**Calculated minimum direct gap and formation energy for crystals of space group Pbcn**

This table holds calculated values of the minimum direct gap and formation energy for 7 crystals of space group Pbcn. The calculations were done in the unnamed plane-wave code at the r2SCAN+D3(BJ) level.

| crystal | minimum direct gap (eV) | formation energy (eV/atom) |
|---|---|---|
| CO2 | 7.34 | −1.395 |
| LaSbO4 | 3.89 | −2.614 |
| Ga2O3 | 3.49 | −2.058 |
| NbAlO4 | 3.33 | −3.100 |
| CS2 | 3.16 | 0.199 |
| Se2C | 2.37 | 0.670 |
| Te2C | 1.05 | 1.131 |

The highest formation energy in the table belongs to Te2C (1.131 eV/atom). The lowest formation energy belongs to NbAlO4 (−3.100 eV/atom). There is a general tendency for the formation energy to be lower in crystals whose minimum direct gap is larger. An exception appears with CO2 and NbAlO4. The formation energy of CO2 is higher (−1.395 eV/atom, against −3.100 eV/atom for NbAlO4), even though CO2 has the larger minimum direct gap (7.34 eV, against 3.33 eV). For the 4 crystals that contain oxygen, the mean formation energy comes to −2.292 eV/atom. The remaining crystals average 0.667 eV/atom.